### Transverse speed of sound, Poisson's ratio, lattice parameter a and elastic constant C13 for crystals of space group P-3m1 that contain bismuth

The table below lists the transverse speed of sound, Poisson's ratio, lattice parameter a and elastic constant C13 of 9 crystals of space group P-3m1 that contain bismuth, calculated with MACE-MPA-0 in MACE.

```
crystal     transverse speed of sound (km/s)  Poisson's ratio  a (Å)  C13 (GPa)
LuIn2BiO6                                2.5           0.3378  3.685        104
ScIn2BiO6                                2.7           0.3490  3.641        102
GaAu2BiO4                                1.4           0.4091  3.352         85
NiRuBi2                                  1.7           0.3339  4.100         78
InAu2BiO4                                1.6           0.3731  3.529         74
NiAuBi2                                  1.5           0.3418  4.427         53
BaMg2Bi2                                 1.9           0.2557  4.931         23
Na3Bi2PS6                                2.5           0.2378  3.968         22
BaSrMg4Bi4                               1.9           0.2517  4.898         22
```

In general, a higher Poisson's ratio goes with a higher elastic constant C13 in this table, though not in every case. This does not hold for InAu2BiO4 and LuIn2BiO6. The Poisson's ratio of InAu2BiO4 is higher (0.3731 against 0.3378), while its elastic constant C13 is lower (74 GPa against 104 GPa). For LuIn2BiO6 and NiAuBi2, the Poisson's ratio is nearly identical (0.3378, 0.3418), while the elastic constant C13 is 104 GPa and 53 GPa respectively.